For 11 crystals of space group Im-3m, the table gives the formation energy, mean nearest-neighbour distance and density. The values come from calculations with PET-OMat-S, carried out in UPET.

| crystal | formation energy (eV/atom) | mean nearest-neighbour distance (Å) | density (g/cm³) |
|---|---|---|---|
| Ca4LiB3N6 | −1.2131 | 1.753 | 2.594 |
| Fe4Co3Ni | −0.0171 | 2.461 | 8.300 |
| Al3FeCo4 | −0.4626 | 2.466 | 6.695 |
| Mn3Ni5 | −0.0344 | 2.486 | 8.041 |
| Co4SiGe3 | −0.0950 | 2.505 | 8.266 |
| Fe4Co3Pd | 0.0375 | 2.514 | 8.595 |
| Fe4Co3Pt | −0.0298 | 2.519 | 10.044 |
| Ga4CoIr3 | −0.3374 | 2.620 | 13.707 |
| NiRu7 | 0.5712 | 2.622 | 11.464 |
| Y3ScRh4 | −0.8535 | 2.932 | 7.740 |
| ScCd3Ag4 | −0.0669 | 2.954 | 8.511 |

At 0.5712 eV/atom, the formation energy of NiRu7 is the highest in the table. At the other end stands Ca4LiB3N6, with −1.2131 eV/atom. On the whole, the crystals with the higher density are also those with the higher formation energy. Compare Ga4CoIr3 with Fe4Co3Ni. The density is 13.707 g/cm³ for Ga4CoIr3 and 8.300 g/cm³ for Fe4Co3Ni. The formation energy, however, is −0.3374 eV/atom for Ga4CoIr3 and −0.0171 eV/atom for Fe4Co3Ni, so it is lower for Ga4CoIr3. In the series Fe4Co3Ni −0.0171 eV/atom, Fe4Co3Pd 0.0375 eV/atom, Fe4Co3Pt −0.0298 eV/atom, in which one element descends its group, the formation energy rises at some steps and falls at others.